# Density, formation energy and volume per atom of crystals of space group Cmcm that contain nitrogen

For this part of the report, 12 crystals of space group Cmcm that contain nitrogen were calculated with PET-OMat-S in UPET, and their density, formation energy and volume per atom are given in the table. The column with the mean atomic mass was added from the formulas and was not an output of the calculations.

| crystal | density (g/cm³) | formation energy (eV/atom) | mean atomic mass (u) | volume per atom (Å³) |
|---|---|---|---|---|
| Ta3N5 | 9.774 | -1.11 | 76.61 | 13.02 |
| Sc3AlInN5 | 5.093 | -1.28 | 34.67 | 11.30 |
| ZrTi2N3 | 5.987 | -1.74 | 38.16 | 10.58 |
| V3GeN | 6.638 | -0.76 | 47.89 | 11.98 |
| YSc3InN5 | 5.408 | -1.42 | 40.86 | 12.55 |
| Zr2HfAlN | 7.705 | -1.00 | 80.39 | 17.32 |
| LaFe2AsN | 7.668 | -0.74 | 67.91 | 14.71 |
| Ca2InN | 3.858 | -0.72 | 52.25 | 22.49 |
| Zr2NbN3 | 7.463 | -1.53 | 52.90 | 11.77 |
| TiNb2N3 | 7.249 | -1.27 | 45.95 | 10.53 |
| Ti3CN2 | 5.186 | -1.51 | 30.60 | 9.80 |
| Zr3AlN | 5.957 | -1.02 | 62.93 | 17.54 |

I found that a larger volume per atom usually went together with a higher mean atomic mass. The trend was broken by Ca2InN and Ta3N5: although the volume per atom of Ca2InN (22.49 Å³) was larger than that of Ta3N5 (13.02 Å³), its mean atomic mass (52.25 u) was lower than that of Ta3N5 (76.61 u). Ca2InN had the largest volume per atom of all the crystals, 22.49 Å³, whereas the volume per atom of Ti3CN2 was the smallest, 9.80 Å³.